### Results for electron affinity, band gap and ionisation energy of films with (100) faces

This table contains 8 films with (100) faces. Their electron affinity, band gap and ionisation energy were computed in GPAW with PBE+D3(BJ). All calculations were performed on structures previously relaxed with PBE.

```
crystal       crystal structure    film  electron affinity (eV)  band gap (eV)  ionisation energy (eV)
Al2O3(100)                 C2/m  11.6 Å                     2.6          4.334                     6.9
AlGaO3(100)                C2/m  11.8 Å                     3.8          3.005                     6.8
Ga2AsP(100)              Pmn2_1   7.9 Å                     3.7          1.637                     5.3
LiBeP(100)               P4/nmm   9.0 Å                     3.1          1.325                     4.4
GaIn2P3(100)              I-4m2   8.2 Å                     4.0          1.247                     5.2
BiSbSe3(100)               Pnma  17.4 Å                     4.2          0.952                     5.1
BaCdSbF(100)             P4/nmm   7.0 Å                     2.7          0.489                     3.2
Li2AgSb(100)               Cmcm  12.1 Å                     2.9          0.412                     3.3
```

A tendency is seen for the ionisation energy to rise with the band gap: a larger band gap mostly goes with a higher ionisation energy. One exception is given by LiBeP(100), whose band gap (1.325 eV) is larger than that of GaIn2P3(100) (1.247 eV) while its ionisation energy (4.4 eV) is lower than that of GaIn2P3(100) (5.2 eV). Averaged over the 3 crystals that contain antimony, the band gap is 0.618 eV, while the remaining crystals average 2.310 eV.